### Minimum direct gaps of crystals of three elements

r2SCAN calculations in GPAW supplied the minimum direct gaps of the 10 crystals of three elements in the following table. The structures used here come from an earlier relaxation carried out with PBEsol. The column of mean atomic mass derives from the formula alone, not from the calculations.

```
crystal,structure,minimum direct gap (eV),mean atomic mass (u)
CaPbSe2,R-3m,1.783,101.3
NaPt2S3,R-3m,1.237,84.9
Ga3As2P,P6_3mc,1.212,65.0
PbTiO3,I4/m,2.555,60.6
TaAlO4,P2/c,4.453,45.3
HfSiO4,F-43m,5.391,45.1
AlInO3,R3m,3.175,38.0
ScAlO3,R3c,5.420,24.0
AlNO4,P3_221,6.526,17.5
AlBN2,C2,3.205,16.5
```

The largest minimum direct gap belongs to AlNO4 (6.526 eV) and the smallest to Ga3As2P (1.212 eV). The mean atomic mass and the minimum direct gap broadly run against each other: crystals whose mean atomic mass is higher mostly have a smaller minimum direct gap. A departure from this is found for CaPbSe2 and Ga3As2P. Although the mean atomic mass of CaPbSe2 is higher (101.3 u versus 65.0 u), its minimum direct gap is larger (1.783 eV versus 1.212 eV). The same holds for TaAlO4 relative to AlInO3. Its mean atomic mass is higher (45.3 u against 38.0 u), while its minimum direct gap is larger (4.453 eV against 3.175 eV).